### Elastic constant C12, formation energy and Young's modulus in a set of crystals that contain carbon

For 10 crystals that contain carbon, the elastic constant C12, formation energy and Young's modulus were calculated with SevenNet-l3i5, using SevenNet, and the results are collected in the following table.

| crystal | structure | C12 (GPa) | formation energy (eV/atom) | Young's modulus (GPa) |
|---|---|---|---|---|
| Hf2Ta3C5 | R-3m | 172.98 | -0.82 | 413 |
| Ta3VCN3 | P3m1 | 244.46 | -0.87 | 378 |
| Hf5CN4 | R-3m | 173.76 | -1.67 | 326 |
| ZrHfCN | P3m1 | 154.70 | -1.26 | 309 |
| Ta2NbC3 | P3 | 191.17 | -0.11 | 210 |
| Cr2CN | P4/mmm | 284.74 | -0.21 | 167 |
| Ti2NbAs2C | P3m1 | 90.52 | -0.78 | 148 |
| Zr7NbC4 | R3m | 90.68 | -0.66 | 119 |
| TiZnCS | R3m | 57.64 | -0.10 | 44 |
| GeSnPbC | P3m1 | 43.78 | 0.71 | 39 |

The formation energy is highest for GeSnPbC, at 0.71 eV/atom, and lowest for Hf5CN4, at -1.67 eV/atom. On the whole, the crystals with the higher formation energy are those with the lower Young's modulus. An exception is Hf2Ta3C5. Its formation energy of -0.82 eV/atom exceeds the -1.67 eV/atom of Hf5CN4, but its Young's modulus, 413 GPa, is higher than that of Hf5CN4, 326 GPa. For the 3 crystals that contain hafnium, the formation energy averages -1.25 eV/atom, against -0.29 eV/atom for the other crystals.